# Computed Fermi velocity and density of states near the Fermi level of crystals of space group Immm

Calculations with r2SCAN in VASP supply the Fermi velocity and density of states near the Fermi level of 9 crystals of space group Immm, and the table collects the results. Before these calculations, the crystal structures had been relaxed with a different method, namely PBE. Unlike the other columns, the mean atomic mass is not computed from the calculations. It is fixed by the formula alone.

| crystal | mean Fermi velocity (×10⁵ m/s) | DOS within 0.2 eV of the Fermi level (states/eV per atom) | mean atomic mass (u) |
|---|---|---|---|
| Al2Ni | 7.75 | 0.26 | 37.55 |
| Al2Cu | 11.21 | 0.33 | 39.17 |
| VPt2 | 4.78 | 0.67 | 147.03 |
| VNi2 | 3.48 | 0.86 | 56.11 |
| TiAl2 | 3.46 | 0.87 | 33.94 |
| Pt2Os | 3.56 | 1.30 | 193.46 |
| Pt2Ru | 3.46 | 1.53 | 163.74 |
| Pt2Ir | 3.69 | 1.64 | 194.13 |
| Pt2Rh | 3.57 | 1.89 | 164.36 |

On the whole, the mean atomic mass and the density of states near the Fermi level rise together: where the mean atomic mass is higher, the density of states near the Fermi level is mostly higher too, with some exceptions. Compare Al2Cu with TiAl2: Al2Cu has the higher mean atomic mass, 39.17 u against 33.94 u, while its density of states near the Fermi level of 0.33 states/eV per atom is lower than the 0.87 states/eV per atom of TiAl2.